# Crystals that contain titanium compared by transverse speed of sound, mean nearest-neighbour distance and formation energy

The following table collects calculated transverse speed of sound, mean nearest-neighbour distance and formation energy for 14 crystals that contain titanium. We obtain them with SevenNet-0 in SevenNet 0.13.0.

| crystal | transverse speed of sound (km/s) | mean nearest-neighbour distance (Å) | formation energy (eV/atom) |
|---|---|---|---|
| TiAu8 (I4/mmm) | 0.795 | 2.882 | -0.175 |
| TiTaW2 (Cmm2) | 1.419 | 2.705 | -0.121 |
| TiNbAlMo (F-43m) | 1.581 | 2.773 | -0.306 |
| HfTiPb2O6 (P4mm) | 2.208 | 2.061 | -2.479 |
| TiVGe4 (F222) | 2.622 | 2.628 | -0.335 |
| TiTa4WC6 (C2/m) | 2.806 | 2.210 | -0.575 |
| Ba2TiPbO6 (P4mm) | 2.989 | 2.165 | -2.430 |
| Ti2SiGeO8 (I-4) | 3.210 | 1.778 | -2.503 |
| TiSiO4 (C222_1) | 3.333 | 1.691 | -2.943 |
| Ba3Ti2TaO9 (P-3m1) | 3.414 | 2.185 | -3.100 |
| Ba4ZrTi2SnO12 (Pmm2) | 3.444 | 2.144 | -2.956 |
| ZrTi2TaO8 (Cmm2) | 3.695 | 1.995 | -3.058 |
| Ti2Si3C5 (P3m1) | 4.145 | 1.928 | -0.262 |
| Ti6AlN7 (C2/m) | 5.320 | 2.079 | -1.672 |

Of all entries, Ti6AlN7 has the highest transverse speed of sound, at 5.320 km/s, and TiAu8 the lowest transverse speed of sound, at 0.795 km/s. Crystals with a larger mean nearest-neighbour distance mostly have a lower transverse speed of sound. Compare Ti6AlN7 with TiSiO4: the mean nearest-neighbour distance is 2.079 Å for Ti6AlN7 and 1.691 Å for TiSiO4, while the transverse speed of sound is 5.320 km/s and 3.333 km/s. So the crystal with the larger mean nearest-neighbour distance here has the higher transverse speed of sound. Compare Ba3Ti2TaO9 with HfTiPb2O6 as well. Here the larger mean nearest-neighbour distance belongs to Ba3Ti2TaO9 (2.185 Å, while HfTiPb2O6 has 2.061 Å), and still Ba3Ti2TaO9 shows a higher transverse speed of sound, namely 3.414 km/s against 2.208 km/s. Although the mean nearest-neighbour distance of HfTiPb2O6 (2.061 Å) almost equals that of Ti6AlN7 (2.079 Å), their transverse speeds of sound differ clearly: 2.208 km/s against 5.320 km/s.